Point defects in crystals that contain nitrogen and their calculated maximum shift of a host atom and outward shift of the neighbours

We consider 17 point defects in crystals that contain nitrogen. Their maximum shift of a host atom and outward shift of the neighbours, given in the table, are results of SevenNet-l3i5 calculations carried out in SevenNet.

```
crystal	crystal structure	defect	max. shift of a host atom (Å)	mean outward shift of neighbours (Å)
ZrHfCN	R3m	C-on-N antisite, cell of 28 atoms	0.016	-0.01
Al2GaInN4	Cm	Al-on-Ga antisite, cell of 32 atoms	0.066	-0.05
HfWN2	P-6	W vacancy (site 3 of 3), cell of 35 atoms	0.129	0.10
B6PN5	R3	B-on-P antisite, cell of 48 atoms	0.129	-0.13
MgZnSi2N4	Pc	N vacancy (site 4 of 4), cell of 31 atoms	0.132	-0.08
Zr6C5N	P-3m1	Zr vacancy (site 3 of 3), cell of 35 atoms	0.135	0.13
Sc2InN3	P2_1/m	In vacancy, cell of 23 atoms	0.138	0.12
ZrTi4N5	I4/m	Ti vacancy, cell of 29 atoms	0.148	0.11
AlGa2In3N6	P3m1	Ga-on-In antisite (site 1 of 3), cell of 36 atoms	0.161	-0.16
TiNb3N4	P-6m2	Nb vacancy (site 2 of 2), cell of 31 atoms	0.173	0.10
Sc2AlIn3N6	Pm	N vacancy (next to 1 Al, 3 In and 2 Sc), cell of 23 atoms	0.202	0.00
Al4PN3	P-43m	P-on-Al antisite, cell of 32 atoms	0.217	-0.18
MgGeN2	Pna2_1	N vacancy (site 2 of 2), cell of 31 atoms	0.230	-0.09
Ga4AsPN2	P3m1	Ga vacancy (next to 3 N), cell of 31 atoms	0.243	0.24
In2AsN	R3m	As vacancy, cell of 51 atoms	0.537	-0.32
HfBrN	–	Hf vacancy, sheet, cell of 23 atoms	0.693	0.22
Zn3Al2Ge3N8	Cmm2	Ge vacancy (site 2 of 2), cell of 31 atoms	1.028	0.57
```

Among these crystals, the Ge vacancy in Zn3Al2Ge3N8 has the largest outward shift of the neighbours and the As vacancy in In2AsN the smallest. For these crystals, knowing the outward shift of the neighbours tells us little about the maximum shift of a host atom.